## A look at the band gap and effective hole mass of crystals of three elements

What follows is a table of band gap and effective hole mass for 10 crystals of three elements, all of it calculated with LDA in GPAW. All structures were first relaxed with r2SCAN+rVV10, and the calculations start from those.

```
crystal,structure,band gap (eV),hole mass (mₑ)
CdH2O2,P-3m1,1.54,1.10
WMoO6,Pm,1.43,1.72
Si3SnO6,R3,1.37,0.48
WMoTe4,Cmm2,0.92,1.62
MoTeSe,Cm,0.65,1.54
W4Te7Se,P3m1,0.52,1.37
SnPBr,P3m1,0.50,0.58
WMo3O8,Pmm2,0.49,0.47
Sn2TeSe,Pmn2_1,0.38,0.20
Ge2Bi2Se5,P-3m1,0.33,0.23
```

Of all the crystals in the table, WMoO6 has the largest effective hole mass, 1.72 mₑ. The smallest effective hole mass, 0.20 mₑ, belongs to Sn2TeSe. The effective hole mass and the band gap largely move in step: the larger the one, the larger the other, as a rule. The tendency does not hold for WMoTe4 compared with CdH2O2. Although the effective hole mass of WMoTe4 is larger (1.62 mₑ against 1.10 mₑ), its band gap, 0.92 eV, is smaller than the 1.54 eV of CdH2O2. W4Te7Se and Si3SnO6 also go against the trend. With 1.37 mₑ, the effective hole mass of W4Te7Se is larger than the 0.48 mₑ of Si3SnO6, but its band gap is smaller, at 0.52 eV compared with 1.37 eV. If I separate the 3 crystals that contain tin from the others, their mean effective hole mass comes to 0.42 mₑ, compared with 1.15 mₑ.

Measured band gaps are usually larger than those calculated with LDA.